# Calculated surface energy and mean nearest-neighbour distance for films that contain silicon

The table lists surface energy and mean nearest-neighbour distance for 7 films that contain silicon. All values were calculated with Tersoff in LAMMPS.

| crystal | crystal structure | film | surface energy (J/m²) | mean nearest-neighbour distance (Å) |
|---|---|---|---|---|
| SiO2(100) | P4_12_12 | 5.0 Å | 2.39 | 1.65 |
| Si2C3(001) | C2/m | 4.2 Å | 1.99 | 1.67 |
| SiC2(11-20) | P3m1 | 7.4 Å | 1.36 | 1.68 |
| SiC(11-20) | R3m | 6.2 Å | 2.32 | 1.74 |
| Si2C(11-20) | P3m1 | 4.8 Å | 1.59 | 1.94 |
| Si3C(11-20) | R3m | 5.1 Å | 1.11 | 1.99 |
| Si7C(010) | Cm | 9.1 Å | 1.14 | 2.09 |

Crystals with a higher surface energy mostly have a smaller mean nearest-neighbour distance. SiC(11-20) and Si2C3(001) are an example of an exception. Although the surface energy of SiC(11-20) is higher, at 2.32 J/m² against 1.99 J/m², its mean nearest-neighbour distance is larger, at 1.74 Å against 1.67 Å. Of all crystals in the table, Si7C(010) has the largest mean nearest-neighbour distance, with 2.09 Å. SiO2(100) has the smallest, with 1.65 Å.